This table holds calculated minimum direct gap and mean nearest-neighbour distance for 13 films that contain germanium. The method is PBEsol, and the program is Quantum ESPRESSO 7.5.

| crystal | crystal structure | film | minimum direct gap (eV) | mean nearest-neighbour distance (Å) |
|---|---|---|---|---|
| Si2GeC(11-20) | P3m1 | 3.4 Å | 0.62 | 1.92 |
| ZrGeO4(100) | Cmmm | 6.5 Å | 1.77 | 1.89 |
| SiGeO4(110) | C222_1 | 10.0 Å | 3.87 | 1.66 |
| Zn2GeO4(110) | I-42d | 5.0 Å | 2.46 | 1.80 |
| Sc2HfGeO7(010) | Cm | 4.4 Å | 3.43 | 1.87 |
| GeSnO4(001) | P2_1/c | 4.9 Å | 1.22 | 1.85 |
| Al4GeO8(001) | C2/m | 22.7 Å | 2.12 | 1.79 |
| GeO2(0001) | P3_121 | 5.7 Å | 2.13 | 1.70 |
| SiGeN2O(010) | Cc | 8.5 Å | 2.40 | 1.69 |
| Si4Ge2SnC3(100) | I-4m2 | 3.5 Å | 0.17 | 1.95 |
| Sc2GeTe2Se2(100) | Imm2 | 5.6 Å | 1.09 | 2.61 |
| TiGeO4(001) | I4_1/a | 10.2 Å | 2.76 | 1.84 |
| MgGeN2(010) | Pna2_1 | 9.9 Å | 2.18 | 1.88 |

As minimum direct gap rises, mean nearest-neighbour distance mostly falls. Compare Sc2HfGeO7(010) with GeO2(0001). With 3.43 eV, Sc2HfGeO7(010) has the larger minimum direct gap (against 2.13 eV), yet its mean nearest-neighbour distance of 1.87 Å is larger than the 1.70 Å of GeO2(0001).

Minimum direct gap ranges from 0.17 eV for Si4Ge2SnC3(100) to 3.87 eV for SiGeO4(110). The 9 entries that contain oxygen average 2.46 eV in minimum direct gap, against 1.02 eV for all other entries.